Table of formation energy, density and mean nearest-neighbour distance for crystals that contain nickel

We calculated the formation energy, density and mean nearest-neighbour distance of 21 crystals that contain nickel. The method was r2SCAN, and the program was the unnamed code. The results are in the table.

| crystal | structure | formation energy (eV/atom) | density (g/cm³) | mean nearest-neighbour distance (Å) |
|---|---|---|---|---|
| SrNiSO2 | Cmcm | -1.5270 | 4.6 | 2.093 |
| MgNi3O4 | Pm-3n | -1.4830 | 6.0 | 1.918 |
| CoNiO2 | R-3m | -1.0870 | 6.6 | 1.829 |
| NiPbO2 | Cmcm | -1.0165 | 8.0 | 1.971 |
| Zr3TiNi4Ge4 | P-43m | -0.8195 | 7.2 | 2.492 |
| Zr3CoNi4Si4 | Pm | -0.7283 | 6.8 | 2.391 |
| NiPtSi2 | Pmc2_1 | -0.5821 | 9.6 | 2.316 |
| CaNiH3 | cubic perovskite | -0.5194 | 3.9 | 1.894 |
| AlNi | Cmcm | -0.4387 | 5.8 | 2.372 |
| Co3NiSi8 | C2/m | -0.4280 | 5.1 | 2.295 |
| Al2Ni3Cu | P-6m2 | -0.3886 | 7.0 | 2.372 |
| Co2NiRuSi8 | P2/m | -0.3746 | 5.3 | 2.307 |
| Ga2Ni9Ge | P-3m1 | -0.2671 | 9.3 | 2.494 |
| NiGe | Pnma | -0.2641 | 8.2 | 2.324 |
| Ni3Ge | Cu3Au type | -0.2440 | 9.4 | 2.498 |
| Fe4Ni7Pt5 | Cmm2 | -0.2375 | 13.3 | 2.546 |
| VNi3Si8 | Cmmm | -0.2204 | 4.6 | 2.335 |
| NiIrSn4 | P4/mmm | -0.2183 | 9.7 | 2.709 |
| Ni2CuSn3 | R-3c | -0.1370 | 8.5 | 2.544 |
| CoNiGe4 | R-3m | -0.0812 | 7.6 | 2.421 |
| LiNiCu2 | P4/mmm | 0.0322 | 7.2 | 2.494 |

Fe4Ni7Pt5 had the highest density in the table, 13.3 g/cm³. CaNiH3 had the lowest, 3.9 g/cm³. A higher density generally went with a larger mean nearest-neighbour distance. This was a tendency, not a strict rule. NiPbO2 went against this. Its density was higher than that of AlNi (8.0 g/cm³ against 5.8 g/cm³). Yet its mean nearest-neighbour distance was smaller: 1.971 Å against 2.372 Å.